# Calculated lattice parameter c, density of states near the Fermi level and formation energy for crystals of space group C222

The table below lists lattice parameter c, density of states near the Fermi level and formation energy for 17 crystals of space group C222. These are calculated values, obtained with r2SCAN using the unnamed code.

\begin{tabular}{lrrr}
\hline
crystal & c (Å) & DOS within 0.2 eV of the Fermi level (states/eV per atom) & formation energy (eV/atom) \\
\hline
HfNb2Si6 & 6.65 & 0.21 & -0.518 \\
NbW2Si6 & 6.54 & 0.23 & -0.342 \\
Ti2WSi6 & 6.49 & 0.26 & -0.469 \\
Ti2TaSi6 & 6.56 & 0.28 & -0.514 \\
Ga8AuSb & 5.85 & 0.30 & 0.016 \\
Ti2NbGe6 & 6.78 & 0.33 & -0.378 \\
Ta2NbSi2Ge4 & 6.69 & 0.36 & -0.304 \\
TaNb2Ge6 & 6.76 & 0.37 & -0.286 \\
NiAuSn8 & 6.47 & 0.37 & 0.009 \\
AuPdSn8 & 6.53 & 0.37 & -0.064 \\
Nb2CrSi6 & 6.46 & 0.37 & -0.370 \\
CuAgSn8 & 6.42 & 0.40 & 0.134 \\
CuAuSn8 & 6.41 & 0.40 & 0.077 \\
ZnNiSn8 & 6.37 & 0.42 & 0.088 \\
In8AuSb & 6.56 & 0.42 & -0.089 \\
TaV2Ge6 & 6.62 & 0.47 & -0.140 \\
AuSn2Bi2 & 6.73 & 0.51 & 0.097 \\
\hline
\end{tabular}

- At the top end of the density of states near the Fermi level column sits AuSn2Bi2 with 0.51 states/eV per atom. At the bottom end sits HfNb2Si6 with 0.21 states/eV per atom.
- On the whole, the density of states near the Fermi level rises along with the formation energy: where the formation energy is higher, the density of states near the Fermi level is usually higher too.
- The trend does not hold everywhere. Ga8AuSb has a higher formation energy than TaNb2Ge6 (0.016 eV/atom vs. -0.286 eV/atom), and still its density of states near the Fermi level (0.30 states/eV per atom) is lower than that of TaNb2Ge6 (0.37 states/eV per atom).
- A similar case is CuAgSn8 against TaV2Ge6. The formation energy of CuAgSn8 is higher (0.134 eV/atom versus -0.140 eV/atom), but its density of states near the Fermi level of 0.40 states/eV per atom is lower than the 0.47 states/eV per atom of TaV2Ge6.
- Splitting the table helps here: the 6 crystals that contain silicon average 0.29 states/eV per atom in density of states near the Fermi level, the others 0.40 states/eV per atom.